# Calculated values: volume per atom and density of crystals that contain zinc

We calculated the volume per atom and density of 10 crystals that contain zinc with LDA in VASP 6.6.1. The table collects the results.

```
crystal,structure,volume per atom (Å³),density (g/cm³)
ZnSe,rock salt,17.82,6.73
MgZn2O3,P-3m1,9.22,6.09
ZnO,NiAs type,9.52,7.10
LiZn3,Fm-3m,13.23,6.37
MnZn3,Cu3Au type,12.26,8.50
ZnCd3S4,P-43m,22.56,4.88
ZnHg3,Cu3Au type,20.09,13.79
ZnS,P3m1,18.63,4.34
ZnCu,CsCl type,11.88,9.01
MgZn3,Cu3Au type,14.75,6.20
```

The volume per atom is largest for ZnCd3S4 (22.56 Å³) and smallest for MgZn2O3 (9.22 Å³). No clear relation between volume per atom and density appears in these data. The relation used is density = mean atomic mass / volume per atom, with mass in u, volume in Å³, and a factor of 1.6605 to obtain g/cm³.